### Computed change in volume per atom and distance to the site's neighbours for point defects in crystals that contain niobium

Calculated values, SevenNet-0 in SevenNet: change in volume per atom and distance to the site's neighbours for 11 point defects in crystals that contain niobium, one row per crystal.

| crystal | crystal structure | defect | change in volume (%) | mean distance to neighbours (Å) |
|---|---|---|---|---|
| NbFeO4 | I-4m2 | Sn-doped, cell of 48 atoms | 1.2 | 2.10 |
| Nb2N | P-31m | 16.7% Ta | -0.3 | 2.14 |
| TiNbCN | P3m1 | W-doped, cell of 36 atoms | 0.2 | 2.18 |
| NbC | rock salt | 25% Sn | 4.1 | 2.28 |
| Hf2TaNbC4 | P2/m | 25% B | 2.6 | 2.32 |
| Zr3NbN4 | I4/mmm | 12.5% O | 0.2 | 2.37 |
| Nb4C3 | R-3m | Si-doped, cell of 28 atoms | 3.2 | 2.45 |
| NbCr2 | cubic Laves | Mo-doped, cell of 24 atoms | 1.3 | 2.55 |
| KNbO3 | R3m | 16.7% Cl | 10.3 | 2.60 |
| Nb3Si | Pm-3n | Hf-doped, cell of 32 atoms | 0.4 | 3.01 |
| Nb2SnC | P6_3/mmc | In-doped, cell of 32 atoms | 0.0 | 3.14 |

The distance to the site's neighbours of In-doped Nb2SnC, 3.14 Å, is the largest distance to the site's neighbours here, while that of Sn-doped NbFeO4, 2.10 Å, is the smallest distance to the site's neighbours. I checked whether the distance to the site's neighbours tracks the change in volume per atom, and in this set it does not in any clear way. I split the table: the 3 crystals that contain nitrogen average 2.23 Å in distance to the site's neighbours, the remaining ones 2.56 Å.